For 6 point defects in crystals that contain silver, the distance to the site's neighbours and change in volume per atom given here were computed with SevenNet-0, using SevenNet.

```
crystal       crystal structure                      defect  mean distance to neighbours (Å)  change in volume (%)
Cu3Ag3N2                  P-4m2  Pb-doped, cell of 32 atoms                             2.61                 2.347
CdAg2SnSe2S2               Fmm2  Br-doped, cell of 32 atoms                             3.02                 2.320
Ag                          hcp                    6.25% In                             2.98                 1.403
In4CuAg                    I422  Mg-doped, cell of 24 atoms                             2.94                 0.826
Cu5AgI6                      Pm                    16.7% Te                             2.57                -0.958
K2AgBi                     Cmcm                    12.5% Ge                             2.56                -1.176
```

The distance to the site's neighbours and the change in volume per atom move largely in step, and a larger change in volume per atom is found mostly among the crystals whose distance to the site's neighbours is larger. Compare Ag with 6.25% In with Pb-doped Cu3Ag3N2. The former has the larger distance to the site's neighbours, 2.98 Å against 2.61 Å, but its change in volume per atom is smaller, 1.403 % against 2.347 %. Of the crystals in the table, Pb-doped Cu3Ag3N2 has the largest change in volume per atom, at 2.347 %, and K2AgBi with 12.5% Ge has the smallest, at -1.176 %.